Calculated outward shift of the neighbours and gap between filled and empty levels of point defects in crystals that contain zinc

Calculations with PBE, carried out in the unnamed plane-wave code, give the outward shift of the neighbours and gap between filled and empty levels of the 11 point defects in crystals that contain zinc listed below.

```
crystal      crystal structure                                                defect  mean outward shift of neighbours (Å)  gap between filled and empty levels (eV)
ZnS                   wurtzite                           S vacancy, cell of 35 atoms                                 -0.24                                     2.005
Mg3Zn5O8                    Cm             O vacancy (site 4 of 6), cell of 31 atoms                                 -0.17                                     1.781
ZnCd3Se3S                  R3m                          Se vacancy, cell of 31 atoms                                 -0.28                                     1.423
MgZn2CdTe4               P-4m2  Te vacancy (next to 2 Mg and 2 Zn), cell of 31 atoms                                 -0.23                                     1.324
MgZn3O4                     Cm             O vacancy (site 4 of 8), cell of 31 atoms                                 -0.09                                     1.235
ZnCdTeSe                   R3m                   Te-on-Se antisite, cell of 28 atoms                                  0.13                                     0.705
Zn5CdO6                   P3m1             O vacancy (site 6 of 6), cell of 35 atoms                                 -0.17                                     0.290
Zn3Cd2PbSe6                 Cm            Cd vacancy (site 1 of 2), cell of 35 atoms                                 -0.22                                     0.000
Mg2ZnCdO4                   Cm            Zn vacancy (site 1 of 2), cell of 31 atoms                                  0.13                                     0.000
MgZn4CdO6                   Cm            Zn vacancy (site 1 of 4), cell of 35 atoms                                  0.33                                     0.000
Zn2GeSnO6                   R3                          Sn vacancy, cell of 39 atoms                                  0.14                                     0.000
```

Where the outward shift of the neighbours is larger, the gap between filled and empty levels is mostly smaller. Against this trend, the Te-on-Se antisite in ZnCdTeSe has a larger outward shift of the neighbours than the Cd vacancy in Zn3Cd2PbSe6 (0.13 Å and -0.22 Å), but a gap between filled and empty levels that is larger, 0.705 eV as opposed to 0.000 eV. Taken on their own, the 6 crystals that contain oxygen give a mean outward shift of the neighbours of 0.03 Å, against -0.17 Å for the rest. With 0.33 Å, the Zn vacancy in MgZn4CdO6 shows the largest outward shift of the neighbours of the set, whereas the Se vacancy in ZnCd3Se3S, at -0.28 Å, shows the smallest outward shift of the neighbours.